We take 8 crystals of four elements and compare their volume per atom, effective hole mass, formation energy and effective electron mass, calculated with LDA using CP2K.

```
crystal            volume per atom (Å³)  hole mass (mₑ)  formation energy (eV/atom)  electron mass (mₑ)
ScAlInN3 (Cm)                     12.85           0.619                     -1.3290                 0.3
YScP2O8 (I-4m2)                   10.84           2.474                     -3.2849                 2.7
Mg3Hg2Te3S2 (Cm)                  28.93           0.477                     -0.6603                 0.1
Mg3HgSe2S2 (P3m1)                 24.71           0.312                     -1.0124                 0.1
AlGaIn2O6 (P-6m2)                 11.05           1.835                     -2.2708                 0.2
Sc6AlInN8 (C2/m)                  10.77           0.345                     -1.9487                 0.3
AlGa2SbP2 (I-4m2)                 22.27           0.164                     -0.3454                 0.1
MgZnCd2Te4 (Pm)                   31.78           0.241                     -0.4796                 0.1
```

The highest formation energy belongs to AlGa2SbP2, at -0.3454 eV/atom, and the lowest formation energy to YScP2O8, at -3.2849 eV/atom. A higher formation energy usually comes with a smaller effective hole mass here, with some exceptions. Take ScAlInN3 and Sc6AlInN8: the formation energy is higher for ScAlInN3 (-1.3290 eV/atom against -1.9487 eV/atom), but the effective hole mass is larger (0.619 mₑ against 0.345 mₑ).

LDA tends to give slightly smaller volumes than measured, so the densities here are likely slightly too high.